The density and mean nearest-neighbour distance of crystals of space group Pnma that contain phosphorus

For 6 crystals of space group Pnma that contain phosphorus, the table shows the density and mean nearest-neighbour distance. These were obtained from PET-OMAD-S calculations in UPET. The mean atomic mass in the table was not calculated. It is taken from the formula.

```
crystal	mean atomic mass (u)	density (g/cm³)	mean nearest-neighbour distance (Å)
AlSiP3	29.60	2.812	2.26
FeMoP	60.92	8.584	2.27
CrP	41.48	5.879	2.28
Pd3P	87.56	10.241	2.32
MoP	63.46	7.437	2.44
WP	107.41	12.475	2.46
```

In most cases, a higher mean atomic mass goes with a larger mean nearest-neighbour distance. FeMoP does not fit the pattern when set beside CrP. Its mean atomic mass is higher (60.92 u against 41.48 u). Its mean nearest-neighbour distance is smaller (2.27 Å against 2.28 Å). Along CrP 2.28 Å, MoP 2.44 Å, WP 2.46 Å, one element is replaced by the next one down its group. Each step raises the mean nearest-neighbour distance.